### Films with (001) faces: density of states near the Fermi level, maximum atomic spin moment and work function

For 9 films with (001) faces, density of states near the Fermi level, maximum atomic spin moment and work function were calculated with LDA using CP2K 2026.2. The results are given below. Prior to these calculations, all structures had been relaxed with PBE.

| crystal | crystal structure | film | DOS within 0.2 eV of the Fermi level (states/eV per atom) | max. spin moment of an atom (μB) | work function (eV) |
|---|---|---|---|---|---|
| MnO(001) | rock salt | 13.3 Å | 0.331 | 4.776 | 2.8 |
| Fe(001) | bcc | 7.1 Å | 0.974 | 3.108 | 3.4 |
| MnSi(001) | P2_13 | 4.5 Å | 0.637 | 3.212 | 4.4 |
| FeB(001) | Pnma | 4.0 Å | 0.378 | 2.514 | 4.9 |
| MnCr2Te6(001) | – | 8 Å, Cr at the surface | 0.571 | 3.526 | 5.1 |
| MnTe2(001) | – | 8 Å, Mn at the surface | 0.417 | 3.764 | 5.2 |
| MnSn2Te6(001) | – | 8 Å, Sn at the surface | 0.508 | 3.489 | 5.3 |
| VO2(001) | rutile | 4.3 Å | 0.414 | 0.899 | 5.3 |
| Ti3Se2O4(001) | – | 9 Å, Se at the surface | 0.463 | 0.558 | 5.5 |

The density of states near the Fermi level ranges from 0.331 states/eV per atom for MnO(001) to 0.974 states/eV per atom for Fe(001). Maximum atomic spin moment and density of states near the Fermi level show no consistent connection in these data. Separating the 3 crystals that contain oxygen from the others gives mean densities of states near the Fermi level of 0.403 states/eV per atom and 0.581 states/eV per atom, respectively.